All values in the table below are results of calculations with r2SCAN-L in VASP. They give the mean nearest-neighbour distance, density and density of states near the Fermi level of 9 crystals that contain silicon.

```
crystal            mean nearest-neighbour distance (Å)  density (g/cm³)  DOS within 0.2 eV of the Fermi level (states/eV per atom)
Ni2Pt2SiGe (P4mm)                               2.3571             12.6                                                      0.138
WSi2 (I4/mmm)                                   2.5946              9.8                                                      0.081
Ni2Pd2SiGe (P4mm)                               2.3564              9.0                                                      0.163
TaWSi2C4 (P3m1)                                 1.9452              8.2                                                      0.301
RuSi (Pnma)                                     2.4456              7.9                                                      0.714
Cr3Si (Pm-3n)                                   2.3050              6.8                                                      0.694
CoNiSi2 (Pmc2_1)                                2.2671              6.1                                                      0.326
HfV2SiC4 (P3m1)                                 1.9420              6.1                                                      0.647
Si3Sn (Fm-3m)                                   2.8782              4.6                                                      0.550
```

Crystals with a higher density of states near the Fermi level tend to have a lower density. A counterexample is provided by RuSi and Si3Sn. The density of states near the Fermi level is 0.714 states/eV per atom for RuSi and 0.550 states/eV per atom for Si3Sn, so that of RuSi is higher. The density is 7.9 g/cm³ for RuSi and 4.6 g/cm³ for Si3Sn, so that of RuSi is higher. The highest density of states near the Fermi level in the table belongs to RuSi, with 0.714 states/eV per atom, and the lowest to WSi2, with 0.081 states/eV per atom. Calculations of this kind do not establish whether all of these crystals can be made. Some of them exist only on paper.